## Crystals of two elements: Grüneisen parameter, Debye temperature and estimated Vickers hardness

This memo covers 10 crystals of two elements. Their Grüneisen parameter, Debye temperature and estimated Vickers hardness were calculated with VASP using PBE, and the results are tabulated below.

```
crystal	Grüneisen parameter at 300 K	elastic Debye temperature (K)	estimated Vickers hardness (GPa)
BN (zinc blende)	0.86	1893	57.87
BN (wurtzite)	0.86	1893	57.85
SiC7 (P-43m)	0.87	1711	50.79
Si3C5 (P-43m)	0.87	1275	32.73
SiC (zinc blende)	0.74	1148	28.23
BP (zinc blende)	0.72	1065	24.55
BAs (zinc blende)	0.83	672	18.86
Si7C (P-43m)	0.48	692	11.11
Si7Ge (P-43m)	0.54	570	9.21
GaAs (zinc blende)	0.82	325	6.12
```

The series BN (zinc blende) 0.86, BP 0.72, BAs 0.83 moves one element down its group, and the Grüneisen parameter changes direction along the way. A higher estimated Vickers hardness tends to go with a larger Grüneisen parameter, although not in every case.

BN (zinc blende) and SiC7 are an exception: the estimated Vickers hardness of BN (zinc blende) is higher (57.87 GPa against 50.79 GPa), but its Grüneisen parameter of 0.86 is smaller than that of SiC7 (0.87). BN (wurtzite) and Si3C5 are a further exception: BN (wurtzite) has the higher estimated Vickers hardness (57.85 GPa against 32.73 GPa), yet its Grüneisen parameter, at 0.86, is smaller than that of Si3C5 at 0.87.